Mean nearest-neighbour distance, density, formation energy and band gap across crystals of space group R3m, calculated values

The mean nearest-neighbour distance, density, formation energy and band gap of 12 crystals of space group R3m are tabulated below. I obtained them from calculations with r2SCAN+D3(BJ), carried out in VASP 6.6.1.

\begin{tabular}{lrrrr}
\hline
crystal & mean nearest-neighbour distance (Å) & density (g/cm³) & formation energy (eV/atom) & band gap (eV) \\
\hline
Mg2PCl & 2.4446 & 2.0 & -1.012 & 0.6 \\
Mg2PBr & 2.4758 & 2.5 & -0.940 & 0.8 \\
Al2O3 & 1.8572 & 3.8 & -3.304 & 5.2 \\
In8SeS7 & 2.5306 & 4.7 & -0.732 & 1.2 \\
Ga2TeS & 2.4624 & 4.8 & -0.539 & 1.0 \\
InSe & 2.6441 & 5.4 & -0.664 & 0.8 \\
SbAsTe2Se & 2.8839 & 6.2 & -0.113 & 0.5 \\
InSbTe2Se & 2.9207 & 6.3 & -0.332 & 0.4 \\
BiSb3Te3Se3 & 2.9576 & 6.5 & -0.250 & 0.2 \\
BiSb3Te5Se & 3.0212 & 6.6 & -0.195 & 0.3 \\
PdPtTeS & 2.4697 & 9.7 & -0.288 & 0.0 \\
Pt8TeSe7 & 2.4480 & 11.6 & -0.328 & 0.0 \\
\hline
\end{tabular}

Of all entries, Pt8TeSe7 shows the highest density (11.6 g/cm³), while Mg2PCl shows the lowest density (2.0 g/cm³). Band gap and density broadly move in opposite directions. Most crystals with a larger band gap have a lower density. One exception is In8SeS7: its band gap is larger than that of Mg2PCl (1.2 eV against 0.6 eV), yet its density is higher (4.7 g/cm³ against 2.0 g/cm³). I split the table into the 7 crystals that contain tellurium and the remainder. The mean density is 7.4 g/cm³ in the first group and 3.7 g/cm³ in the second.